**A table of crystals of two elements with their minimum direct gaps**

For this exercise, the minimum direct gaps of 7 crystals of two elements were calculated with LDA, using ABINIT, and collected in the table below. The structures used here had first been relaxed with a different method, HSE06. The mean atomic mass needed no calculation of the kind described above, since it followed from the formula alone.

| crystal | minimum direct gap (eV) | mean atomic mass (u) |
|---|---|---|
| SnS2 (Fd-3m) | 1.14 | 60.94 |
| Ta2O5 (C2/m) | 3.37 | 63.13 |
| AlN (wurtzite) | 4.29 | 20.49 |
| SiS2 (I-42d) | 3.17 | 30.74 |
| CaF2 (fluorite) | 7.19 | 26.02 |
| SiO2 (I-42d) | 5.64 | 20.03 |
| SiO2 (C222_1) | 5.49 | 20.03 |

The largest minimum direct gap in the table belonged to CaF2, at 7.19 eV, while SnS2 had the smallest minimum direct gap, at 1.14 eV. When the crystals were compared by minimum direct gap and by mean atomic mass, a larger minimum direct gap was mostly matched by a lower mean atomic mass. One exception was CaF2. Its minimum direct gap of 7.19 eV was larger than the 5.49 eV of SiO2 (C222_1), but its mean atomic mass of 26.02 u was higher than the 20.03 u of SiO2 (C222_1).